## Band gap, electron affinity and mean nearest-neighbour distance for a set of sheets that contain sulfur

For 8 sheets that contain sulfur, we calculated the band gap, electron affinity and mean nearest-neighbour distance with r2SCAN+rVV10 in VASP, and the results are collected in the table below.

| crystal | form | band gap (eV) | electron affinity (eV) | mean nearest-neighbour distance (Å) |
|---|---|---|---|---|
| Bi2S3 | 2 layers | 1.1 | 5.285 | 2.78 |
| SnS2 | 5 layers | 1.8 | 5.193 | 2.57 |
| Bi2Se2S | 2 layers | 0.9 | 5.075 | 2.87 |
| HfS2 | single layer | 1.6 | 5.065 | 2.54 |
| Sc2Ge2S5 | 2 layers | 1.1 | 5.031 | 2.59 |
| PdS2 | 2 layers | 0.8 | 4.501 | 2.16 |
| GaInS2 | 2 layers | 2.0 | 4.494 | 2.43 |
| WS2 | 2 layers | 1.6 | 3.955 | 2.40 |

The mean nearest-neighbour distance ranges from 2.16 Å for PdS2 to 2.87 Å for Bi2Se2S. A larger mean nearest-neighbour distance is, for most entries, accompanied by a larger electron affinity. For Bi2Se2S and Bi2S3, the trend does not hold: the mean nearest-neighbour distance is 2.87 Å for Bi2Se2S and 2.78 Å for Bi2S3, whereas the electron affinity is 5.075 eV and 5.285 eV, respectively, so the electron affinity of Bi2Se2S is smaller.